## Films with (10-10) faces that contain oxygen: calculated electron affinity, surface energy and minimum direct gap

All entries in the table below, the electron affinity, surface energy and minimum direct gap of 6 films with (10-10) faces that contain oxygen, are results of calculations with r2SCAN performed in the unnamed code.

\begin{tabular}{lrrrrr}
\hline
crystal & crystal structure & film & electron affinity (eV) & surface energy (J/m²) & minimum direct gap (eV) \\
\hline
MgCdO2(10-10) & R-3m & 5.4 Å & 3.437 & 1.761 & 0.657 \\
ZnO(10-10) & wurtzite & 5.7 Å & 4.233 & 1.030 & 1.675 \\
AlAgO2(10-10) & P6\_3/mmc & 7.5 Å & 3.817 & 1.040 & 2.557 \\
K2Ge2Pb2O7(10-10) & P-3 & 15.0 Å & 2.092 & 0.667 & 2.890 \\
SiO2(10-10) & P3\_121 & 11.6 Å & 4.408 & 2.716 & 3.224 \\
LaYO3(10-10) & R32 & 6.9 Å & 1.340 & 0.983 & 3.248 \\
\hline
\end{tabular}

Crystals with a larger electron affinity mostly show a higher surface energy too, even if a few do not follow this pattern. The tendency breaks down for ZnO(10-10) and MgCdO2(10-10): ZnO(10-10) has the larger electron affinity of the two (4.233 eV against 3.437 eV), yet its surface energy (1.030 J/m²) is lower than that of MgCdO2(10-10) (1.761 J/m²). The electron affinity spans a range from 1.340 eV for LaYO3(10-10) to 4.408 eV for SiO2(10-10).